Calculated lattice parameter c, linear thermal expansion coefficient at 300 K and entropy at 298 K across crystals of space group P-42m

For 8 crystals of space group P-42m, the lattice parameter c, linear thermal expansion coefficient at 300 K and entropy at 298 K listed here were calculated with PBEsol, using VASP.

```
crystal    c (Å)  linear thermal expansion at 300 K (×10⁻⁶/K)  entropy at 298 K (J/(K·mol of atoms))
Al2GaInP4   5.54                                          3.4                                  25.47
AlGa2InP4   5.57                                          4.0                                  26.77
Al4SbAs2P   5.75                                          3.3                                  27.84
Ga4SbAs2P   5.71                                          5.6                                  33.18
In4SbAs2P   6.13                                          4.4                                  39.27
Li2HgI4     6.19                                         28.1                                  48.67
Cu2HgI4     6.25                                         13.8                                  50.53
Ag2HgI4     6.28                                         17.7                                  55.81
```

Of the crystals listed, Li2HgI4 has the largest linear thermal expansion coefficient at 300 K, 28.1 ×10⁻⁶/K, and Al4SbAs2P the smallest, 3.3 ×10⁻⁶/K. Broadly, the entropy at 298 K and the linear thermal expansion coefficient at 300 K move in the same direction: the higher the one, the larger the other, with some exceptions. An exception appears with Al4SbAs2P and Al2GaInP4. Although Al4SbAs2P has the higher entropy at 298 K (27.84 J/(K·mol of atoms) against 25.47 J/(K·mol of atoms)), its linear thermal expansion coefficient at 300 K of 3.3 ×10⁻⁶/K is smaller than the 3.4 ×10⁻⁶/K of Al2GaInP4. On average, the linear thermal expansion coefficient at 300 K is 4.1 ×10⁻⁶/K for the 5 crystals that contain phosphorus, against 19.9 ×10⁻⁶/K for the rest.